The table below collects the calculated volume per atom, density and effective electron mass of 9 crystals of space group P2_1/m, obtained with PBEsol in GPAW. The mean atomic mass is given by the chemical formula alone and was not calculated.

<table>
<tr><th>crystal</th><th>volume per atom (Å³)</th><th>density (g/cm³)</th><th>mean atomic mass (u)</th><th>electron mass (mₑ)</th></tr>
<tr><td>Cs2HfS3</td><td>28.503</td><td>5.248</td><td>90</td><td>0.71</td></tr>
<tr><td>Ba2IBrF2</td><td>26.436</td><td>5.438</td><td>87</td><td>0.48</td></tr>
<tr><td>Cs2ZnCl4</td><td>32.869</td><td>3.414</td><td>68</td><td>0.43</td></tr>
<tr><td>CsGeCl3</td><td>32.625</td><td>3.175</td><td>62</td><td>1.29</td></tr>
<tr><td>PbSO3</td><td>14.463</td><td>6.596</td><td>57</td><td>0.69</td></tr>
<tr><td>Ag2CO3</td><td>12.333</td><td>6.188</td><td>46</td><td>0.79</td></tr>
<tr><td>TaVO5</td><td>12.886</td><td>5.742</td><td>45</td><td>2.63</td></tr>
<tr><td>GeSnO4</td><td>12.147</td><td>5.817</td><td>43</td><td>0.23</td></tr>
<tr><td>RbHO</td><td>16.433</td><td>3.452</td><td>34</td><td>0.42</td></tr>
</table>

In general, a higher density goes with a smaller volume per atom, though not in every case. Against this tendency, PbSO3 has a higher density than GeSnO4 (6.596 g/cm³ against 5.817 g/cm³) but a larger volume per atom (14.463 Å³ against 12.147 Å³).

The higher density of PbSO3 compared with GeSnO4 comes from its heavier atoms, with a mean atomic mass of 57 u against 43 u, which more than offsets its larger volume per atom. With 6.596 g/cm³, PbSO3 has the highest density in the table, and CsGeCl3 has the lowest, at 3.175 g/cm³.